Calculated values of the volume per atom and density are reported for 10 crystals that contain zinc. MACE was used throughout, with MACE-MPA-0+D3(BJ) as the method. Unlike the other columns, the mean atomic mass is determined by the composition alone and was not calculated.

| crystal | structure | mean atomic mass (u) | volume per atom (Å³) | density (g/cm³) |
|---|---|---|---|---|
| Zn2CdHgSe3S | Pm | 89 | 24.89 | 5.94 |
| Mg2ZnHgTe2S2 | Cm | 79 | 27.08 | 4.86 |
| Zn3Cd2HgS6 | P3m1 | 68 | 22.38 | 5.03 |
| Mg2ZnCdSe4 | C2/m | 68 | 20.28 | 5.55 |
| MgZnSe2 | P-6m2 | 62 | 23.15 | 4.44 |
| Zn2SeS | P-4m2 | 60 | 21.10 | 4.76 |
| Zn5HgS6 | P3m1 | 60 | 20.45 | 4.87 |
| Mg2Zn2SeS3 | Amm2 | 44 | 21.78 | 3.38 |
| MgZn2O3 | Cmc2_1 | 34 | 12.02 | 4.68 |
| ZnBe3O4 | Amm2 | 20 | 8.44 | 3.85 |

Among the crystals considered, Mg2ZnHgTe2S2 has the largest volume per atom, at 27.08 Å³, while the smallest volume per atom, 8.44 Å³, is obtained for ZnBe3O4. On the whole, crystals with a higher mean atomic mass are found to have a larger volume per atom. This tendency does not hold for Mg2ZnCdSe4 and Mg2Zn2SeS3. Although Mg2ZnCdSe4 has the higher mean atomic mass of the two (68 u against 44 u), its volume per atom, 20.28 Å³, is smaller than that of Mg2Zn2SeS3, 21.78 Å³.